### Bulk modulus and formation energy of crystals that contain aluminium

This table brings together 8 crystals that contain aluminium and their bulk modulus and formation energy. The numbers come from PBE calculations run in the unnamed plane-wave code.

```
crystal     structure  bulk modulus (GPa)  formation energy (eV/atom)
Sc4AlGaN6        C2/m                 206                       -1.41
ScAlO3         P4/mbm                 198                       -3.01
AlRh             P3m1                 144                       -0.38
Sc6Al2CN        Fm-3m                 105                       -0.87
AlGa3Au2        Pn-3m                  74                       -0.27
Al2In2CoAu       R-3m                  73                       -0.21
Al5Sb2As2P         Cm                  61                       -0.36
AlGaIn2Sb4         Cm                  41                       -0.13
```

As a rule of thumb, the formation energy tends to be lower where the bulk modulus is higher. There are exceptions. Not every crystal fits, though. Sc4AlGaN6 has a higher bulk modulus than ScAlO3 (206 GPa against 198 GPa), yet a higher formation energy (-1.41 eV/atom against -3.01 eV/atom).

Taking the 3 crystals that contain scandium on their own, their formation energy averages -1.76 eV/atom. For the remaining crystals the mean is -0.27 eV/atom. No crystal here goes above the formation energy of AlGaIn2Sb4, which is -0.13 eV/atom, or below that of ScAlO3, which is -3.01 eV/atom. A calculation of this kind cannot tell us whether a crystal can be made, and some of the crystals listed here exist only on paper.